### Crystals of four elements: Young's modulus, elastic constant C33, elastic constant C44 and elastic constant C13

This entry collects calculated values of the Young's modulus, elastic constant C33, elastic constant C44 and elastic constant C13 for 8 crystals of four elements. All calculations were carried out in SevenNet at the SevenNet-0 level.

| crystal | structure | Young's modulus (GPa) | C33 (GPa) | C44 (GPa) | C13 (GPa) |
|---|---|---|---|---|---|
| TiV2CN2 | P-6m2 | 122.98 | 525.8 | 4.11 | 117.94 |
| MnZnAl9W | P-6m2 | 37.53 | 106.6 | 6.78 | 71.63 |
| Al2In4Sb5P | P3m1 | 34.12 | 71.6 | 12.62 | 33.35 |
| Zn2Cd2SeS3 | P3m1 | 47.28 | 102.9 | 13.42 | 40.41 |
| TiNi8Si6Ge | R3 | 69.06 | 200.4 | 21.29 | 145.70 |
| Ca2MnFeSi2 | P-4m2 | 58.57 | 18.4 | 30.80 | 25.63 |
| NbCrS2O10 | P4 | 99.86 | 64.6 | 35.52 | 5.91 |
| Mg2Sc3GaO8 | R-3m | 169.48 | 247.9 | 58.81 | 89.40 |

For most pairs of crystals in the table, the one with the higher elastic constant C33 also has the higher elastic constant C13. The tendency does not hold for TiV2CN2 and TiNi8Si6Ge. With an elastic constant C33 of 525.8 GPa, TiV2CN2 exceeds TiNi8Si6Ge (200.4 GPa) in this respect, but its elastic constant C13 of 117.94 GPa is lower than that of TiNi8Si6Ge, which is 145.70 GPa. Among the crystals listed, TiNi8Si6Ge has the highest elastic constant C13, at 145.70 GPa, and NbCrS2O10 the lowest, at 5.91 GPa.